Unnamed-code calculations with PBEsol gave the work function, mean nearest-neighbour distance and density of states near the Fermi level of the 15 films that contain antimony in the table.

```
crystal            crystal structure                     film  work function (eV)  mean nearest-neighbour distance (Å)  DOS within 0.2 eV of the Fermi level (states/eV per atom)
NbSbO2(110)                        –   8 Å, Sb at the surface                3.40                                2.051                                                        0.3
CaSb2(100)                      Cmcm                    9.1 Å                3.66                                2.993                                                        0.5
TiSb2(101)                         –  11 Å, Sb at the surface                4.26                                2.791                                                        0.6
Ga3Au2Sb(111)                      –  14 Å, Sb at the surface                4.32                                2.646                                                        0.3
In3SbTe2(100)                   Immm                    6.5 Å                4.33                                2.942                                                        0.5
Ti2CoCuSb2(11-20)                R3m                    4.2 Å                4.33                                2.404                                                        1.5
InSb(100)                      I-4m2                   14.5 Å                4.34                                2.979                                                        0.5
MnSb(11-20)                        –   8 Å, Mn at the surface                4.35                                2.651                                                        0.7
Ga2Pd4BiSb(100)                    –   7 Å, Bi at the surface                4.38                                2.532                                                        0.4
Fe2SbAs3(100)                      –  10 Å, Sb at the surface                4.43                                2.343                                                        0.7
NiSbSe(001)                    P2_13                    9.0 Å                4.58                                2.414                                                        0.4
GaPd2Sb(100)                       –   7 Å, Sb at the surface                4.63                                2.517                                                        0.4
InAu3Sb2(001)                 I4/mmm                    8.6 Å                4.63                                2.740                                                        0.4
In2AuSb3(010)                   Imm2                   14.0 Å                4.66                                2.717                                                        0.4
Rb2SbCl6(111)                      –  12 Å, Rb at the surface                5.25                                2.723                                                        0.4
```

Here the density of states near the Fermi level gives no clear indication of the work function. No crystal in the table exceeds Rb2SbCl6(111) in work function (5.25 eV), and none falls below NbSbO2(110) (3.40 eV).